For 11 crystals of space group P3m1 that contain selenium we calculated the maximum zone-centre phonon frequency without LO shift, Young's modulus, Poisson's ratio and minimum optical phonon frequency with PET-MAD-S 1.6, running UPET, and the results are summarised below.

| crystal | max. phonon at Γ, no LO shift (cm⁻¹) | Young's modulus (GPa) | Poisson's ratio | min. optical phonon at Γ (cm⁻¹) |
|---|---|---|---|---|
| MgZn5Se3S3 | 369.0 | 74.9 | 0.31 | 33 |
| MgCu3Se2S2 | 365.9 | 48.4 | 0.39 | 43 |
| Zn2Cd2TeSe2S | 305.8 | 53.1 | 0.33 | 29 |
| Zn4Te2SeS | 301.9 | 71.1 | 0.29 | 39 |
| MgZnSe2 | 294.1 | 57.0 | 0.32 | 56 |
| Mg3Hg3Te4Se2 | 292.6 | 36.8 | 0.35 | 16 |
| Cd4Te2SeS | 265.3 | 39.9 | 0.35 | 25 |
| Hg4Te2SeS | 231.3 | 31.9 | 0.37 | 15 |
| InAuSe2 | 216.7 | 28.9 | 0.39 | 27 |
| ZnHgSe2 | 206.1 | 51.8 | 0.34 | 33 |
| Pb3TeSeS | 184.1 | 60.1 | 0.29 | 35 |

In most cases a crystal with a higher Young's modulus has a lower Poisson's ratio. One exception is MgCu3Se2S2, whose Young's modulus of 48.4 GPa is higher than the 36.8 GPa of Mg3Hg3Te4Se2, whilst its Poisson's ratio, 0.39, is higher than 0.35.

The 5 crystals that contain zinc have a mean Poisson's ratio of 0.32, against 0.36 for the rest. The series Zn4Te2SeS 0.29, Cd4Te2SeS 0.35, Hg4Te2SeS 0.37 changes one element down a group, and the Poisson's ratio increases each time.